### Formation energy and lattice parameter a across a set of crystals of space group I4/mcm that contain copper

For 6 crystals of space group I4/mcm that contain copper, we collect here the formation energy and lattice parameter a as calculated with PET-OMat-S using UPET 0.3.1.

| crystal | formation energy (eV/atom) | a (Å) |
|---|---|---|
| CuSi2 | 0.252 | 5.8684 |
| CuRu2 | 0.449 | 6.0158 |
| CuRh2 | 0.290 | 6.0324 |
| CuGe2 | 0.132 | 6.1750 |
| Zr2Cu | -0.122 | 6.7577 |
| CuSn2 | 0.014 | 6.8247 |

Broadly, crystals with a higher formation energy tend to have a smaller lattice parameter a. Not every crystal follows this pattern. Compare CuRu2 and CuSi2, whose formation energy values are 0.449 eV/atom and 0.252 eV/atom, respectively. Although the formation energy of CuRu2 is higher, its lattice parameter a (6.0158 Å) is larger than that of CuSi2 (5.8684 Å). Of all entries, CuSn2 shows the largest lattice parameter a, 6.8247 Å, and CuSi2 the smallest, 5.8684 Å. When a single element is replaced by the next heavier member of its group, the lattice parameter a increases each time (CuSi2 5.8684 Å, CuGe2 6.1750 Å, CuSn2 6.8247 Å).